Films that contain vanadium compared by density of states near the Fermi level and mean nearest-neighbour distance

The table below lists the density of states near the Fermi level and mean nearest-neighbour distance of 13 films that contain vanadium, as calculated with PBEsol in the unnamed plane-wave code.

```
crystal         crystal structure                     film  DOS within 0.2 eV of the Fermi level (states/eV per atom)  mean nearest-neighbour distance (Å)
VFe2N3(11-20)                P3m1                    6.0 Å                                                       0.80                                1.777
TiVB4(10-11)                    –   8 Å, Ti at the surface                                                       0.30                                1.879
HfVO4(010)                      –   13 Å, O at the surface                                                       0.51                                1.920
ZrV2CN2(11-20)               P3m1                    6.1 Å                                                       0.51                                1.948
TaV2MoC4(010)                C2/m                    7.5 Å                                                       0.60                                2.046
NbVSe4(001)                P2_1/c                    8.6 Å                                                       0.46                                2.385
Ti3V2Si10(001)                  –   11 Å, V at the surface                                                       0.60                                2.463
ScVSi4(110)                     –   8 Å, Sc at the surface                                                       0.66                                2.471
V6Mo(11-20)                   R-3                   16.7 Å                                                       1.46                                2.491
TiVGe2(100)                  Imm2                    6.4 Å                                                       0.87                                2.511
VIr3(311)              Cu3Au type                    6.9 Å                                                       1.08                                2.526
V8Au(110)                  I4/mmm                    6.3 Å                                                       1.71                                2.528
V3PtRu2(110)                    –  13 Å, Pt at the surface                                                       1.09                                2.546
```

- The mean nearest-neighbour distance is largest for V3PtRu2(110), at 2.546 Å, and smallest for VFe2N3(11-20), at 1.777 Å.
- A larger mean nearest-neighbour distance is, for the most part, accompanied by a higher density of states near the Fermi level.
- One departure concerns NbVSe4(001) and VFe2N3(11-20). With a mean nearest-neighbour distance of 2.385 Å, NbVSe4(001) exceeds VFe2N3(11-20) (1.777 Å), while its density of states near the Fermi level, at 0.46 states/eV per atom, is lower than that of VFe2N3(11-20), at 0.80 states/eV per atom.
- For ScVSi4(110) and V6Mo(11-20) the mean nearest-neighbour distance is practically the same (2.471 Å and 2.491 Å), whereas the density of states near the Fermi level is not (0.66 states/eV per atom and 1.46 states/eV per atom).